# Films with (110) faces: density of states near the Fermi level and surface energy

The values in the table are not measured but calculated: density of states near the Fermi level and surface energy for 13 films with (110) faces, obtained with LDA in Quantum ESPRESSO.

| crystal | crystal structure | film | DOS within 0.2 eV of the Fermi level (states/eV per atom) | surface energy (J/m²) |
|---|---|---|---|---|
| TiAu4(110) | I4/m | 4.5 Å | 0.8 | 1.59 |
| ScSb(110) | rock salt | 10.2 Å | 0.4 | 1.31 |
| TiFeCoRe(110) | P4mm | 4.2 Å | 1.2 | 2.65 |
| Mo(110) | bcc | 4.4 Å | 1.1 | 3.15 |
| MnGa(110) | P4/mmm | 7.5 Å | 0.7 | 1.88 |
| AlCo(110) | CsCl type | 11.9 Å | 0.5 | 2.52 |
| WAs(110) | I4_1md | 4.7 Å | 0.6 | 1.37 |
| HgPd(110) | P4/mmm | 8.5 Å | 0.4 | 1.22 |
| MnRh(110) | CsCl type | 12.5 Å | 1.1 | 2.48 |
| In(110) | fcc | 9.8 Å | 0.6 | 0.55 |
| MnIr(110) | P4/mmm | 3.7 Å | 1.5 | 3.60 |
| ZrTi4N5(110) | I4/mmm | 4.3 Å | 0.5 | 1.70 |
| Hf2Cu(110) | I4/mmm | 8.8 Å | 1.2 | 2.22 |

Compare AlCo(110) with MnRh(110). Their surface energies are almost equal, 2.52 J/m² and 2.48 J/m², while their densities of states near the Fermi level differ clearly: 0.5 states/eV per atom against 1.1 states/eV per atom. If we order the crystals by surface energy, the density of states near the Fermi level mostly increases along the list as well.

Check AlCo(110) and TiAu4(110) for yourself. AlCo(110) has the higher surface energy (2.52 J/m², against 1.59 J/m² for TiAu4(110)), yet its density of states near the Fermi level (0.5 states/eV per atom) is lower than that of TiAu4(110) (0.8 states/eV per atom). Averaged over the 3 crystals that contain manganese, the density of states near the Fermi level is 1.1 states/eV per atom, against 0.7 states/eV per atom for the remaining crystals.